The table summarizes PW91 results from FLEUR MaX-R8.1 for the density of states near the Fermi level and Fermi velocity of 10 crystals of three elements. Before these calculations, all structures were relaxed with PBEsol. Only the mean atomic mass is not computed here. It is fixed by the formula of each crystal.

| crystal | structure | DOS within 0.2 eV of the Fermi level (states/eV per atom) | mean atomic mass (u) | mean Fermi velocity (×10⁵ m/s) |
|---|---|---|---|---|
| InCuPd2 | P-6m2 | 0.2 | 97.80 | 5.314 |
| HfTaN2 | P-6m2 | 0.3 | 96.86 | 4.919 |
| NbWC | R3m | 0.6 | 96.25 | 5.042 |
| Hf2CN | R-3m | 0.2 | 95.75 | 9.024 |
| Nb2SnS | Imm2 | 0.4 | 84.15 | 3.407 |
| Ni2RuGe | Heusler | 1.2 | 72.77 | 1.753 |
| Co2NiPd | Cmmm | 1.1 | 70.74 | 3.215 |
| MgCdGe | I-4m2 | 0.5 | 69.78 | 8.460 |
| CoNiCu | P3m1 | 1.0 | 60.39 | 3.075 |
| NiRuSi2 | P4/mmm | 0.3 | 53.98 | 4.798 |

The density of states near the Fermi level and the Fermi velocity tend to run counter to each other, with a higher density of states near the Fermi level generally accompanied by a lower Fermi velocity. MgCdGe does not fit this tendency: its density of states near the Fermi level is higher than that of HfTaN2 (0.5 states/eV per atom against 0.3 states/eV per atom), yet its Fermi velocity is higher (8.460 ×10⁵ m/s against 4.919 ×10⁵ m/s). Of the crystals in the table, 4 contain nickel. Their mean density of states near the Fermi level is 0.9 states/eV per atom, against 0.4 states/eV per atom for the others.